In this section we look at 13 crystals that contain silicon, whose minimum direct gaps were calculated with HSE06@PBE in GPAW and are given in the table below. Before these calculations were made, the crystal structures had been relaxed with a different method, PBEsol. Unlike the other columns, the mean atomic mass is not calculated but simply read off from the formula.

| crystal | mean atomic mass (u) | minimum direct gap (eV) |
|---|---|---|
| SiGe (C2/m) | 50.36 | 1.402 |
| CsSi (I4_1/acd) | 80.50 | 1.631 |
| Mg2Si (antifluorite) | 25.56 | 2.603 |
| Zr2SiN4 (I-42d) | 38.08 | 2.794 |
| HfSiGe2O8 (Pmmm) | 39.99 | 3.459 |
| SiSeS (P1) | 46.37 | 3.580 |
| SiGe2SnO8 (Cmm2) | 35.00 | 3.616 |
| Zr2SiPbO8 (I-4m2) | 45.48 | 3.930 |
| SnSiO4 (C2/m) | 35.13 | 4.567 |
| Li2SiSnCO7 (P2_1/m) | 23.72 | 5.266 |
| Si3GeO8 (Immm) | 23.74 | 5.869 |
| Zr2SiGeO8 (C2) | 34.26 | 6.370 |
| Li2Si2O5 (Ccc2) | 16.67 | 7.185 |

In most cases, a crystal with a higher mean atomic mass has a smaller minimum direct gap, though this should be read as a tendency rather than a strict rule. Zr2SiPbO8 is one case that doesn't fit. Its mean atomic mass of 45.48 u is higher than the 25.56 u of Mg2Si. Its minimum direct gap of 3.930 eV is larger than the 2.603 eV of Mg2Si. In the table, Li2Si2O5 has the largest minimum direct gap and SiGe the smallest, with values of 7.185 eV and 1.402 eV respectively. If we separate out the 8 crystals that contain oxygen, their mean minimum direct gap comes to 5.033 eV, compared with 2.402 eV for the others.